# Computed values of mean nearest-neighbour distance and minimum direct gap for sheets that contain tin

Calculations with rSCAN in GPAW were carried out for 6 sheets that contain tin. The table gives the resulting mean nearest-neighbour distance and minimum direct gap.

| crystal | mean nearest-neighbour distance (Å) | minimum direct gap (eV) |
|---|---|---|
| CdSnSe2 | 2.62 | 2.042 |
| CdSnS2 | 2.49 | 2.377 |
| Sn2Se3S | 2.65 | 1.291 |
| SnSe | 2.70 | 1.692 |
| CdSnTe2 | 2.83 | 1.518 |
| SnSeS | 2.63 | 1.747 |

On the whole, the minimum direct gap is smaller where the mean nearest-neighbour distance is larger, though the tendency is not strict. The tendency does not hold for SnSe and Sn2Se3S. Although the mean nearest-neighbour distance of SnSe is larger (2.70 Å, compared with 2.65 Å), its minimum direct gap of 1.692 eV is larger than the 1.291 eV of Sn2Se3S. The minimum direct gap ranges from 1.291 eV for Sn2Se3S to 2.377 eV for CdSnS2.